For 12 films with (110) faces that contain sulfur, the band gap, ionisation energy and electron affinity were calculated with PBEsol in the unnamed plane-wave code, and the results are collected below.

| crystal | crystal structure | film | band gap (eV) | ionisation energy (eV) | electron affinity (eV) |
|---|---|---|---|---|---|
| SnSeS(110) | Imma | 13.3 Å | 0.43 | 5.82 | 5.40 |
| LaSO(110) | Cmce | 5.4 Å | 2.08 | 3.99 | 1.92 |
| Pb2SeS(110) | P2/m | 7.4 Å | 0.80 | 5.04 | 4.24 |
| Mg5Zn5Te6S4(110) | – | 11 Å, S at the surface | 1.51 | 5.46 | 3.95 |
| Cu2SiS3(110) | Cmc2_1 | 5.4 Å | 0.73 | 5.37 | 4.64 |
| SiS2(110) | I-42d | 7.8 Å | 2.28 | 6.71 | 4.43 |
| AgGaS2(110) | I-42d | 10.0 Å | 1.66 | 5.97 | 4.31 |
| Cd2TeS(110) | – | 9 Å, S at the surface | 0.99 | 5.54 | 4.55 |
| Cd2SeS(110) | I-42d | 8.4 Å | 1.51 | 5.85 | 4.35 |
| Pb4TeSe2S(110) | P4mm | 6.1 Å | 1.03 | 4.38 | 3.34 |
| InAgS2(110) | Pna2_1 | 10.6 Å | 0.82 | 5.87 | 5.04 |
| Hf2SO3(110) | – | 11 Å, S at the surface | 0.25 | 4.15 | 3.90 |

The largest electron affinity belongs to SnSeS(110) (5.40 eV) and the smallest to LaSO(110) (1.92 eV). On the whole, the electron affinity is larger where the ionisation energy is higher, although the rule is not strict. Not every pair fits, however. Compared with SnSeS(110), SiS2(110) has the higher ionisation energy, 6.71 eV against 5.82 eV, and still its electron affinity of 4.43 eV is smaller than the 5.40 eV of SnSeS(110).